## Data set of maximum shift of a host atom, defect formation energy and outward shift of the neighbours for carbon vacancies in crystals that contain carbon

This data set lists the maximum shift of a host atom, defect formation energy and outward shift of the neighbours of 9 carbon vacancies in crystals that contain carbon, all calculated with r2SCAN+rVV10 in the unnamed code.

```
crystal	crystal structure	defect	max. shift of a host atom (Å)	defect formation energy (eV)	mean outward shift of neighbours (Å)
Nb2Si3C5	P3m1	C vacancy (site 1 of 5), cell of 39 atoms	0.58	2.400	0.216
Si6GeC5	Pmm2	C vacancy (site 1 of 3), cell of 47 atoms	0.37	3.724	-0.081
CaC2	I4/mmm	C vacancy, cell of 47 atoms	0.36	2.938	-0.363
SiC4	R-3m	C vacancy (site 4 of 4), cell of 69 atoms	0.29	4.084	0.258
Na2PtC2	P-3m1	C vacancy, cell of 29 atoms	0.28	4.025	-0.276
GeSn5C4	R3m	C vacancy (site 4 of 4), cell of 29 atoms	0.21	-0.175	-0.145
Hf5NbC6	P-3m1	C vacancy (site 1 of 3), cell of 47 atoms	0.08	1.997	0.070
WMoC	P2_12_12	C vacancy (next to 4 Mo and 2 W), cell of 23 atoms	0.06	0.940	-0.054
GeSiC2	P-6m2	C vacancy (next to 3 Si), cell of 35 atoms	0.05	4.406	-0.012
```

In this table, the maximum shift of a host atom and the defect formation energy show no clear relation to each other. The C vacancy in Nb2Si3C5 has the largest maximum shift of a host atom in this set, 0.58 Å, while the C vacancy in GeSiC2 has the smallest, 0.05 Å. For all defects, the charge is zero and the energy is based on exchanging atoms with the pure elements.